## Table of crystals of three elements with their effective hole mass, effective electron mass and mean nearest-neighbour distance

The table lists the effective hole mass, effective electron mass and mean nearest-neighbour distance of 19 crystals of three elements, calculated with r2SCAN+D3(BJ) in VASP.

\begin{tabular}{lrrr}
\hline
crystal & hole mass (mₑ) & electron mass (mₑ) & mean nearest-neighbour distance (Å) \\
\hline
In2TeSe (P-6m2) & 0.15 & 0.101 & 2.739 \\
GaIn7Se8 (Cm) & 0.23 & 0.120 & 2.607 \\
GaIn3Te4 (Pm) & 0.18 & 0.121 & 2.726 \\
Bi3SbTe6 (Cm) & 0.16 & 0.123 & 3.062 \\
In4Se3S (Cm) & 0.26 & 0.132 & 2.600 \\
Bi6Te7Se2 (C2/m) & 0.20 & 0.137 & 2.991 \\
Sb4Te3S3 (P2\_1/m) & 0.54 & 0.234 & 2.657 \\
HgPbTe2 (R3m) & 0.42 & 0.281 & 2.891 \\
HgPbSe2 (R3m) & 1.05 & 0.293 & 2.707 \\
Hg4Se3S (Pm) & 0.73 & 0.329 & 2.456 \\
GeSn2Se6 (C2/m) & 0.43 & 0.330 & 2.631 \\
Hg4Se3S (Cm) & 0.71 & 0.342 & 2.463 \\
Sn3Se4S2 (P3m1) & 0.64 & 0.366 & 2.656 \\
SbSBr (Pnma) & 0.75 & 0.419 & 2.633 \\
Pt3SnS8 (P-3m1) & 0.90 & 0.449 & 2.406 \\
ZnSn3O4 (Pmm2) & 0.53 & 0.467 & 2.101 \\
WMo3S8 (Cm) & 0.70 & 0.730 & 2.399 \\
Ba3PbO4 (Amm2) & 0.44 & 0.987 & 2.512 \\
HfTiS4 (P3m1) & 0.70 & 1.010 & 2.479 \\
\hline
\end{tabular}

Crystals with a larger effective electron mass mostly have a smaller mean nearest-neighbour distance. The tendency does not hold for HgPbTe2 and GaIn7Se8. Although HgPbTe2 has a larger effective electron mass (0.281 mₑ against 0.120 mₑ), its mean nearest-neighbour distance is larger than that of GaIn7Se8 (2.891 Å against 2.607 Å). HgPbSe2 and In4Se3S also break the tendency: HgPbSe2 has the larger effective electron mass, 0.293 mₑ against 0.132 mₑ, but its mean nearest-neighbour distance of 2.707 Å is larger than the 2.600 Å of In4Se3S. The mean nearest-neighbour distance ranges from 2.101 Å for ZnSn3O4 to 3.062 Å for Bi3SbTe6.